Calculated band gaps of 8 crystals of space group P-6m2 that contain nitrogen. Method r2SCAN, program unnamed. The structures used had been relaxed with rVV10. Mean atomic mass comes from the formula alone.

```
crystal  band gap (eV)  mean atomic mass (u)
Al2PN              0.2                  24.7
NiBN2              0.0                  24.4
FeBN2              0.0                  23.7
MnBN2              0.0                  23.4
VBN2               0.0                  22.4
AlN                2.4                  20.5
B2PN               0.6                  16.7
AlBN2              3.5                  16.5
```

Band gap tends to fall as mean atomic mass rises in this table. Al2PN and MnBN2 go against this. Al2PN has the higher mean atomic mass (24.7 u against 23.4 u) but a larger band gap (0.2 eV against 0.0 eV).

For the 3 crystals that contain aluminium, the mean band gap is 2.0 eV, compared with 0.1 eV for the rest. For B2PN and AlBN2, mean atomic mass is nearly equal at 16.7 u and 16.5 u, yet band gap is 0.6 eV and 3.5 eV.